Elemental crystals: Fermi velocity, density of states near the Fermi level, volume per atom and density

For 13 elemental crystals, the table gives the Fermi velocity, density of states near the Fermi level, volume per atom and density obtained from MS2 calculations in VASP.

```
crystal      mean Fermi velocity (×10⁵ m/s)  DOS within 0.2 eV of the Fermi level (states/eV per atom)  volume per atom (Å³)  density (g/cm³)
Na (bcc)                              10.58                                                      0.471                 38.38              1.0
Mg (bcc)                              11.42                                                      0.422                 22.57              1.8
Ti (fcc)                               3.44                                                      1.565                 17.19              4.6
La (bcc)                               3.11                                                      2.749                 36.34              6.3
Sb (bcc)                              15.14                                                      0.581                 25.54              7.9
Cu (I4/mmm)                           10.96                                                      0.303                 11.17              9.4
Bi (bcc)                              14.17                                                      0.627                 29.78             11.7
Ta (bcc)                               6.19                                                      1.289                 17.64             17.0
Au (C2/m)                             12.74                                                      0.284                 16.91             19.3
W (bcc)                                8.32                                                      0.445                 15.74             19.4
Pt (Cmcm)                              4.45                                                      1.538                 15.01             21.6
Pt (fcc)                               4.41                                                      1.714                 14.89             21.8
Ir (fcc)                               8.11                                                      0.873                 13.96             22.9
```

Where the volume per atom is larger, the density is usually lower. Compare Bi and Ti. Although the volume per atom of Bi is larger (29.78 Å³ against 17.19 Å³), its density (11.7 g/cm³) is higher than the 4.6 g/cm³ of Ti. For Bi, the mean atomic mass is 209.0 u, while for Ti it is 47.9 u. That difference makes Bi the denser of the two despite its larger volume per atom. The largest volume per atom in the table belongs to Na (38.38 Å³), the smallest to Cu (11.17 Å³). With a volume per atom of 17.19 Å³ for Ti and 16.91 Å³ for Au, the two are almost alike in this respect, while their densities of 4.6 g/cm³ and 19.3 g/cm³ differ clearly.